Table of maximum gap near the Fermi level and maximum shift of a host atom for aluminium interstitials in crystals that contain nitrogen

Here we compare 7 aluminium interstitials in crystals that contain nitrogen. We calculate their maximum gap near the Fermi level and maximum shift of a host atom with r2SCAN, using the unnamed plane-wave code.

| crystal | crystal structure | defect | max. gap near the Fermi level (eV) | max. shift of a host atom (Å) |
|---|---|---|---|---|
| AlN | wurtzite | Al interstitial, cell of 49 atoms | 2.16 | 0.9 |
| GaAlN2 | P3m1 | Al interstitial, +2% biaxial strain in the (0001) plane, cell of 33 atoms | 1.52 | 1.2 |
| Al3BN4 | Cmc2_1 | Al interstitial, cell of 33 atoms | 1.50 | 0.9 |
| YAlGa4N6 | Cm | Al interstitial, cell of 37 atoms | 1.36 | 0.4 |
| InAlN2 | R3m | Al interstitial, cell of 29 atoms | 1.08 | 0.5 |
| Al2Ga4P5N | C2 | Al interstitial, cell of 37 atoms | 0.86 | 0.3 |
| AlGaIn2N4 | P2_1 | Al interstitial, cell of 33 atoms | 0.79 | 1.4 |

Here the maximum shift of a host atom gives no clear guide to the maximum gap near the Fermi level. Of all entries, the Al interstitial in AlN shows the largest maximum gap near the Fermi level (2.16 eV), while the Al interstitial in AlGaIn2N4 shows the smallest maximum gap near the Fermi level (0.79 eV). On average, the maximum gap near the Fermi level is 1.13 eV for the 4 crystals that contain gallium and 1.58 eV for the others.